Table of lattice parameter a and density of states near the Fermi level for crystals of the CsCl type that contain hafnium

CP2K 2026.2 calculations at the PBE level provide the lattice parameter a and density of states near the Fermi level listed here for 8 crystals of the CsCl type that contain hafnium.

| crystal | a (Å) | DOS within 0.2 eV of the Fermi level (states/eV per atom) |
|---|---|---|
| HfCo | 3.17 | 0.529 |
| HfRu | 3.25 | 0.223 |
| HfOs | 3.25 | 0.169 |
| HfPd | 3.33 | 0.907 |
| HfPt | 3.33 | 0.785 |
| HfIn | 3.54 | 1.290 |
| HfSb | 3.56 | 1.107 |
| ZrHf | 3.56 | 1.829 |

With 1.829 states/eV per atom, ZrHf has the highest density of states near the Fermi level listed, while HfOs has the lowest at 0.169 states/eV per atom. As a rule, a higher density of states near the Fermi level goes with a larger lattice parameter a in this table, though not in every case. Compared with HfOs, HfCo has the higher density of states near the Fermi level (0.529 states/eV per atom against 0.169 states/eV per atom), yet its lattice parameter a, at 3.17 Å against 3.25 Å, is smaller.